**Films that contain gallium: band gap, mean nearest-neighbour distance and surface energy**

The table holds calculated band gap, mean nearest-neighbour distance and surface energy. It covers 6 films that contain gallium. The calculations used PBEsol in the unnamed plane-wave code.

```
crystal           crystal structure    film  band gap (eV)  mean nearest-neighbour distance (Å)  surface energy (J/m²)
SrAlGaSe4(101)               P4/nbm   9.6 Å           1.91                               2.4500                    0.6
ZnGaAgSe3(010)                   Cm   6.0 Å           1.35                               2.4039                    0.4
AlGa4P2N3(11-20)                R3m   6.8 Å           1.27                               2.0040                    0.7
Ti2Ga(10-10)               P6_3/mmc  15.5 Å           0.00                               2.5923                    2.3
SrZnGaPt(11-20)                 R3m   4.4 Å           0.00                               2.6278                    0.9
GaNi7P2(100)                 I4/mmm   7.2 Å           0.00                               2.2309                    2.0
```

There is a negative tendency. Where the band gap is larger, the surface energy is mostly lower. Not every pair fits. For SrAlGaSe4(101) the band gap is 1.91 eV and the surface energy is 0.6 J/m². For ZnGaAgSe3(010) they are 1.35 eV and 0.4 J/m². The surface energy of SrAlGaSe4(101) is higher, although its band gap is larger. The surface energy is highest for Ti2Ga(10-10), 2.3 J/m², and lowest for ZnGaAgSe3(010), 0.4 J/m².